**Point defects in crystals that contain aluminium: maximum shift of a host atom and outward shift of the neighbours**

For 10 point defects in crystals that contain aluminium, the maximum shift of a host atom and outward shift of the neighbours were calculated with CHGNet 0.3.0, using the chgnet package. The results are given in the following table.

| crystal | crystal structure | defect | max. shift of a host atom (Å) | mean outward shift of neighbours (Å) |
|---|---|---|---|---|
| Al6As5P | Pm | Al vacancy (site 2 of 6), cell of 23 atoms | 0.410 | -0.19 |
| AlIn5P6 | Pm | P vacancy (site 6 of 6), cell of 23 atoms | 0.386 | 0.04 |
| NaAlSi2O6 | C2/c | O vacancy (site 2 of 3), cell of 39 atoms | 0.269 | -0.13 |
| Al3GaIn2N6 | Cm | N vacancy (next to 2 Al, 1 Ga and 1 In), cell of 35 atoms | 0.230 | 0.17 |
| Al4GaAsP4 | R3m | Ga-on-As antisite, cell of 70 atoms | 0.209 | 0.11 |
| Y2Sc2AlPN4 | Imm2 | Y vacancy (site 2 of 2), cell of 29 atoms | 0.172 | 0.14 |
| AlInP2 | R3m | P vacancy (next to 1 Al and 3 In), cell of 27 atoms | 0.130 | -0.05 |
| FeAl2O4 | spinel | Fe vacancy, cell of 27 atoms | 0.112 | 0.06 |
| AlGa3O6 | Cm | Al-on-Ga antisite (site 3 of 3), cell of 30 atoms | 0.073 | -0.07 |
| AlIr | CsCl type | Al vacancy, cell of 31 atoms | 0.042 | -0.01 |

Of all entries, the N vacancy in Al3GaIn2N6 has the largest outward shift of the neighbours (0.17 Å) and the Al vacancy in Al6As5P the smallest (-0.19 Å). A plot of the outward shift of the neighbours against the maximum shift of a host atom for these crystals would show no clear trend.